Calculated formation energy and band gap of crystals of space group Imm2 that contain tellurium

This entry gives the calculated formation energy and band gap for 10 crystals of space group Imm2 that contain tellurium, obtained with PBEsol in Quantum ESPRESSO. The mean atomic mass does not come from the calculations. It follows from the formula.

\begin{tabular}{lrrr}
\hline
crystal & mean atomic mass (u) & formation energy (eV/atom) & band gap (eV) \\
\hline
Au2SnTe3 & 149.24 & -0.010 & 0.00 \\
Hg5TeSeS3 & 130.57 & -0.154 & 0.00 \\
Hg5Te2Se2S & 144.82 & -0.144 & 0.00 \\
Cd4HgTe5 & 128.82 & -0.318 & 0.29 \\
Mg2Hg3Te5 & 128.84 & -0.388 & 0.32 \\
Cd5Te2Se2S & 100.73 & -0.475 & 0.40 \\
Cd3Te2Se & 111.90 & -0.424 & 0.44 \\
Zn5TeSe2S2 & 67.66 & -0.642 & 1.05 \\
Zn5Te4Se & 91.63 & -0.435 & 1.07 \\
Mg5TeSe4 & 56.50 & -1.124 & 1.83 \\
\hline
\end{tabular}

Among the crystals that contain mercury, 4 in number, the band gap averages 0.15 eV. Among the rest it averages 0.80 eV. Crystals with a higher mean atomic mass tend to have a smaller band gap, though not in every case. Mg2Hg3Te5 runs against this trend. Its mean atomic mass is higher than that of Cd4HgTe5 (128.84 u against 128.82 u), yet its band gap is larger (0.32 eV against 0.29 eV).

Calculations of this kind do not show whether all of these crystals can be made. Some of them exist only on paper.